Table of distance to the site's neighbours and substitution energy for aluminium-doped crystals

Listed below are 10 aluminium-doped crystals with their distance to the site's neighbours and substitution energy, as calculated with PET-OMat-S in UPET 0.3.1.

| crystal | crystal structure | defect | mean distance to neighbours (Å) | substitution energy (eV) |
|---|---|---|---|---|
| Pd | fcc | Al-doped, cell of 27 atoms | 2.75 | −2.75 |
| Co3PdSi4 | R3 | Al-doped, cell of 32 atoms | 2.66 | 2.59 |
| SnPb3S4 | Cmmm | Al-doped, cell of 32 atoms | 2.64 | −0.44 |
| Ge2Sn | P-3m1 | Al-doped, cell of 24 atoms | 2.60 | −0.12 |
| Si2GeSn | P3m1 | Al-doped, cell of 36 atoms | 2.57 | 0.45 |
| Mg3TeS2 | P3m1 | Al-doped, cell of 24 atoms | 2.55 | 1.34 |
| Ga5As3P2 | R3m | Al-doped, cell of 30 atoms | 2.43 | −0.38 |
| CoNi2S4 | spinel | Al-doped, cell of 28 atoms | 2.26 | −0.74 |
| Si4GeC3 | P-43m | Al-doped, cell of 32 atoms | 2.14 | 0.18 |
| MgZnO2 | P3m1 | Al-doped, cell of 32 atoms | 1.82 | −2.45 |

The highest substitution energy was calculated for Al-doped Co3PdSi4, at 2.59 eV, and the lowest substitution energy for Al-doped Pd, at −2.75 eV. Between the distance to the site's neighbours and the substitution energy, the table revealed no consistent tendency. The defects were taken as neutral, and their energies were given for atoms exchanged with the pure elements.